This table holds calculated maximum gap near the Fermi level, distance to the site's neighbours and change in volume per atom for 7 point defects in crystals that contain selenium, obtained with PBE in GPAW 26.7.0.

| crystal | crystal structure | defect | max. gap near the Fermi level (eV) | mean distance to neighbours (Å) | change in volume (%) |
|---|---|---|---|---|---|
| Cd2SeS | P3m1 | 25% Sb | 0.239 | 2.891 | 2.265 |
| Zn4Te2SeS | P3m1 | Cd-doped, cell of 32 atoms | 0.290 | 2.686 | 1.469 |
| GeSe2 | Fdd2 | 8.33% Sb | 0.682 | 2.702 | 0.467 |
| Mg3Zn3SeS5 | P3m1 | 20% P | 0.840 | 2.513 | 0.897 |
| SiGeSe2S2 | C2 | Te-doped, cell of 36 atoms | 1.467 | 2.546 | 1.367 |
| Na3CaYSe4 | P-43m | Ti-doped, cell of 36 atoms | 1.653 | 2.559 | −2.368 |
| Be4Se3S | P-43m | Bi-doped, cell of 32 atoms | 1.789 | 2.456 | 3.436 |

Bi-doped Be4Se3S had the largest change in volume per atom, 3.436 %, and Ti-doped Na3CaYSe4 the smallest, −2.368 %. We saw no clear link between the distance to the site's neighbours and the change in volume per atom of these crystals. Te-doped SiGeSe2S2 (2.546 Å) and Ti-doped Na3CaYSe4 (2.559 Å) were close in distance to the site's neighbours but far apart in change in volume per atom, at 1.367 % and −2.368 %.